Here we compare 9 crystals of space group P4/mmm that contain iodine by their volume per atom and density. Every value comes from a SevenNet-l3i5 calculation in SevenNet.

| crystal | volume per atom (Å³) | density (g/cm³) |
|---|---|---|
| DyBi2IO4 | 18.96 | 8.45 |
| LiCuI2 | 25.10 | 5.36 |
| Ti2InS4I | 26.98 | 3.58 |
| Mg2SnPI3 | 29.86 | 4.60 |
| CsPbIF2 | 33.04 | 5.08 |
| CsPbICl2 | 42.11 | 4.24 |
| CsPbIBr2 | 46.10 | 4.52 |
| CsKSn2I6 | 49.18 | 3.95 |
| CsRbSr2I6 | 53.75 | 3.57 |

Sort the crystals by volume per atom, and their densities mostly run the other way. Compare CsPbIBr2 with Ti2InS4I. The volume per atom is larger for CsPbIBr2, 46.10 Å³ against 26.98 Å³, and still the density of CsPbIBr2 is higher: 4.52 g/cm³ against 3.58 g/cm³. Heavier atoms make up for the extra space. The atoms of CsPbIBr2 average 125.36 u, those of Ti2InS4I only 58.21 u, so CsPbIBr2 ends up denser even with the larger volume per atom, because density is mean atomic mass over volume per atom. The highest density belongs to DyBi2IO4 (8.45 g/cm³) and the lowest to CsRbSr2I6 (3.57 g/cm³). The series CsPbIF2 5.08 g/cm³, CsPbICl2 4.24 g/cm³, CsPbIBr2 4.52 g/cm³ shows no steady trend in the density down the group.